Calculated defect formation energy and maximum gap near the Fermi level of arsenic interstitials in crystals that contain arsenic

Using VASP 6.6.1 with r2SCAN, the defect formation energy and maximum gap near the Fermi level were calculated for each of 7 arsenic interstitials in crystals that contain arsenic, and the table records the results.

\begin{tabular}{lrrrr}
\hline
crystal & crystal structure & defect & defect formation energy (eV) & max. gap near the Fermi level (eV) \\
\hline
CdAs2 & I4\_122 & As interstitial, cell of 25 atoms & 1.9 & 0.2 \\
NaMgAs & P4/nmm & As interstitial, cell of 49 atoms & 1.9 & 0.4 \\
Ba2ZnAsN & P2\_1/m & As interstitial, cell of 31 atoms & 1.6 & 1.0 \\
Al4AsP3 & Cm & As interstitial, cell of 49 atoms & 3.9 & 1.0 \\
AlAs & zinc blende & As interstitial, cell of 33 atoms & 5.1 & 0.5 \\
Tl3AsSe3 & R3m & As interstitial, cell of 29 atoms & 1.4 & 0.7 \\
AlGa5As3P3 & Pm & As interstitial, cell of 25 atoms & 3.9 & 0.6 \\
\hline
\end{tabular}

Knowing the maximum gap near the Fermi level of a crystal in this set did not tell us much about its defect formation energy.

The defect energies were computed for neutral defects, with atoms exchanged with the pure elements.